## Notes on point defects in crystals that contain iron: density of states near the Fermi level and maximum atomic spin moment

The following 7 point defects in crystals that contain iron were calculated with PBEsol. The program was the unnamed code. The table shows their density of states near the Fermi level and maximum atomic spin moment.

\begin{tabular}{lrrrr}
\hline
crystal & crystal structure & defect & DOS within 0.4 eV of the Fermi level (states/eV per atom) & max. spin moment of an atom (μB) \\
\hline
CaFe2As2 & I4/mmm & Ca-on-Fe antisite, cell of 25 atoms & 0.73 & 0.656 \\
ZrFe2 & cubic Laves & Fe vacancy, cell of 23 atoms & 1.02 & 1.662 \\
ZrHfFe4 & P-6m2 & Hf vacancy, cell of 35 atoms & 1.03 & 1.694 \\
Fe3C & Pnma & 12.5\% B & 0.97 & 1.806 \\
Fe2Co3Cu3 & P4mm & 16.7\% Zn & 0.84 & 2.598 \\
Fe2SeO & Cmmm & Cl-doped, cell of 32 atoms & 0.96 & 2.737 \\
GaFe3Co4 & P4/mmm & Ga-on-Co antisite, cell of 32 atoms & 0.75 & 2.766 \\
\hline
\end{tabular}

Of all entries, the Ga-on-Co antisite in GaFe3Co4 has the largest maximum atomic spin moment (2.766 μB). At the other end stands the Ca-on-Fe antisite in CaFe2As2, with 0.656 μB. The table gives no sign of a clear link between the maximum atomic spin moment and the density of states near the Fermi level. Compare Cl-doped Fe2SeO and the Ga-on-Co antisite in GaFe3Co4. Their maximum atomic spin moment is nearly the same, 2.737 μB and 2.766 μB. Their density of states near the Fermi level, however, differs clearly: 0.96 states/eV per atom and 0.75 states/eV per atom.